Calculated band gap on the k-point mesh, volume per atom and formation energy of crystals of space group Imma

What follows is a table of band gap on the k-point mesh, volume per atom and formation energy for 12 crystals of space group Imma, computed with VASP 6.6.1 at the PBE+U level. Zero stands for any gap under 0.1 eV.

```
crystal    gap on the k-point mesh (eV)  volume per atom (Å³)  formation energy (eV/atom)
CrNiCu2F7                           0.0                 12.53                      −2.108
Li2MnCrF7                           2.3                 12.88                      −3.006
KMnF3                               4.0                 15.35                      −3.036
MnInFeO4                            1.6                 12.60                      −1.897
CsNi2F5                             2.0                 16.58                      −2.414
Na2AlNiF7                           5.7                 12.27                      −3.185
CrFe2O4                             1.6                 11.20                      −1.922
LiMnNiO4                            0.2                  9.97                      −1.725
KScNiF6                             5.3                 16.75                      −3.371
AlCoHgO4                            1.6                 11.12                      −1.811
KCoCuF5                             0.6                 14.92                      −2.361
Li2CoNiO4                           0.0                  8.42                      −1.648
```

- The formation energy ranges from −3.371 eV/atom for KScNiF6 up to −1.648 eV/atom for Li2CoNiO4.
- Looking at the formation energy and the band gap on the k-point mesh side by side, one tends to fall as the other rises: a higher formation energy mostly comes with a smaller band gap on the k-point mesh.
- An example that runs the other way is AlCoHgO4, whose formation energy of −1.811 eV/atom is higher than the −2.108 eV/atom of CrNiCu2F7, while its band gap on the k-point mesh, 1.6 eV, is larger than the 0.0 eV found for CrNiCu2F7.
- Averaged over the 5 crystals that contain oxygen, the formation energy is −1.801 eV/atom. For the remaining crystals the mean is −2.783 eV/atom.